For this exercise I calculated the volume per atom, band gap and elastic constant C13 of 8 crystals of three elements with LDA, running Quantum ESPRESSO 7.5, and collected the results in the table below. I expect the volumes from LDA to be slightly smaller than measured, and the densities therefore slightly too high.

| crystal | structure | volume per atom (Å³) | band gap (eV) | C13 (GPa) |
|---|---|---|---|---|
| Ti2CN | P4/mmm | 9.36 | 0.0 | 131.62 |
| Hf2CN | P4/mmm | 11.56 | 0.0 | 114.12 |
| Zr2CN | P4/mmm | 12.04 | 0.0 | 112.69 |
| YScN2 | P4/mmm | 12.53 | 0.0 | 93.99 |
| Ga2BP3 | P3m1 | 16.75 | 0.7 | 51.93 |
| Al2AsP | I-42d | 21.16 | 1.3 | 62.83 |
| ZrHfSe4 | P-3m1 | 23.40 | 0.0 | 10.23 |
| Sn3TeSe2 | P-3m1 | 27.04 | 0.0 | 44.99 |

In most cases, the crystals whose elastic constant C13 is higher are those whose volume per atom is smaller. Among the exceptions I count Al2AsP and Ga2BP3. Here the crystal with the higher elastic constant C13, Al2AsP (62.83 GPa against 51.93 GPa), has the larger volume per atom (21.16 Å³ against 16.75 Å³).

Of all entries, Ti2CN has the highest elastic constant C13, at 131.62 GPa, and ZrHfSe4 the lowest, at 10.23 GPa. If I take only the 4 crystals that contain nitrogen, the mean elastic constant C13 is 113.11 GPa. Without them it is 42.49 GPa. I expected a steady trend along Ti2CN 131.62 GPa, Zr2CN 112.69 GPa, Hf2CN 114.12 GPa, a series in which just one element moves down a group, but the elastic constant C13 changes direction.